We computed the electron affinity, ionisation energy and minimum direct gap of 12 films that contain cadmium at the PBEsol level in VASP 6.6.1, and the table gathers the values. We used structures that had previously been relaxed with PBE.

```
crystal	crystal structure	film	electron affinity (eV)	ionisation energy (eV)	minimum direct gap (eV)
Cd2As2O7(110)	C2/m	5.6 Å	5.61	7.47	2.0
CdZnS2(11-20)	R3m	4.0 Å	3.75	6.12	2.4
ZnCd2S3(11-20)	P3m1	8.1 Å	4.26	6.05	1.8
ZnCd2SeS2(11-20)	P3m1	8.3 Å	4.29	5.90	1.6
CdHgSeS(11-20)	P3m1	8.6 Å	4.62	5.78	1.2
MgCdTe2(11-20)	P3m1	9.3 Å	3.76	5.70	1.9
HgCdSe2(11-20)	–	9 Å, Se at the surface	4.67	5.69	1.0
ZnCd2Se3(100)	I-4m2	6.4 Å	4.19	5.64	1.4
CdTe(10-10)	wurtzite	16.2 Å	4.30	5.32	1.0
Zn3CdO4(10-10)	–	11 Å, Cd at the surface	4.74	5.13	0.4
CdSb(010)	Pbca	8.4 Å	3.95	4.52	0.8
BaCd2As2(10-11)	P-3m1	10.6 Å	3.25	3.78	0.5
```

The ionisation energy and the electron affinity vary largely independently of each other across the table. At the top end of the electron affinity values sits Cd2As2O7(110) with 5.61 eV. At the bottom end is BaCd2As2(10-11) with 3.25 eV.